**Computed net spin moment per atom, volume per atom, formation energy and band gap on the k-point mesh for crystals that contain oxygen**

This table lists the net spin moment per atom, volume per atom, formation energy and band gap on the k-point mesh of 10 crystals that contain oxygen, calculated with PBE+U in VASP 6.6.1. A gap below 0.1 eV counts as zero.

```
crystal,net moment per atom (μB),volume per atom (Å³),formation energy (eV/atom),gap on the k-point mesh (eV)
Ba2MnO3 (C2/c),0.00,18.5,-2.623,2.46
K2NiSi2O6 (Fdd2),0.18,15.2,-2.594,3.93
V3MnP4O16 (Pm),0.42,12.4,-2.619,0.50
Ta4Fe3O13 (Cm),0.20,14.9,-2.681,2.13
MnSbO3 (C2/m),0.80,12.8,-1.765,0.00
Mn2Os2O7 (Fd-3m),0.72,11.7,-1.625,0.00
Ti3CrAg3O8 (R-3m),0.20,14.7,-2.285,0.16
LiCoSnO4 (Imma),0.00,11.0,-1.892,2.39
CaLuCrO4 (Cmcm),0.00,12.1,-3.119,2.90
V4Pt3O13 (R3m),0.00,14.0,-1.522,0.00
```

V4Pt3O13 comes out on top for formation energy with -1.522 eV/atom, while CaLuCrO4 sits at the bottom with -3.119 eV/atom. On the whole, a higher formation energy goes along with a smaller band gap on the k-point mesh in this table. K2NiSi2O6 doesn't follow this tendency: its formation energy is higher than that of Ta4Fe3O13 (-2.594 eV/atom against -2.681 eV/atom), yet its band gap on the k-point mesh is larger (3.93 eV against 2.13 eV). LiCoSnO4 and V3MnP4O16 also go against the trend. LiCoSnO4 has the higher formation energy (-1.892 eV/atom against -2.619 eV/atom), yet its band gap on the k-point mesh is larger (2.39 eV against 0.50 eV). The formation energy hardly tells Ba2MnO3 and V3MnP4O16 apart (-2.623 eV/atom against -2.619 eV/atom). The band gap on the k-point mesh does, with 2.46 eV against 0.50 eV.